# Density, mean nearest-neighbour distance and formation energy of crystals of two elements

Here we compare density, mean nearest-neighbour distance and formation energy for 12 crystals of two elements. The values come from calculations with SevenNet-0, run in SevenNet. One column is different. The mean atomic mass comes from the formula, not from the calculations.

```
crystal,mean atomic mass (u),density (g/cm³),mean nearest-neighbour distance (Å),formation energy (eV/atom)
SiO2 (P6_222),20.0,2.37,1.62,-2.8344
AlN (zinc blende),20.5,3.20,1.91,-1.4397
Y2O3 (P2_1/m),45.2,5.32,2.27,-3.5052
LaN (P6_3/mmc),76.5,6.03,2.46,-1.3933
Ru3As (Pm-3n),94.5,11.11,2.49,0.2043
PtSi (rock salt),111.6,11.66,2.51,-0.4042
CoW (CsCl type),121.4,14.70,2.61,0.1880
K2O (P-3),31.4,2.32,2.65,-0.9885
Zn3Cu (P6_3/mmc),64.9,7.84,2.65,-0.0797
Zn2Al5 (C2/m),38.0,3.89,2.81,0.0076
TiAu4 (I4/m),167.1,15.87,2.86,-0.2950
SnSb (CsCl type),120.2,7.20,3.30,0.1317
```

Look at density and mean atomic mass side by side. A higher density usually comes with a higher mean atomic mass. Take Ru3As and SnSb. Ru3As has the higher density, 11.11 g/cm³ against 7.20 g/cm³. But its mean atomic mass is lower, 94.5 u against 120.2 u. Of the two, SnSb has the heavier atoms. Still, it is the less dense one. Its atoms take up more room: 27.7 Å³ per atom against 14.1 Å³ for Ru3As. Density is mean atomic mass over volume per atom, so this explains it.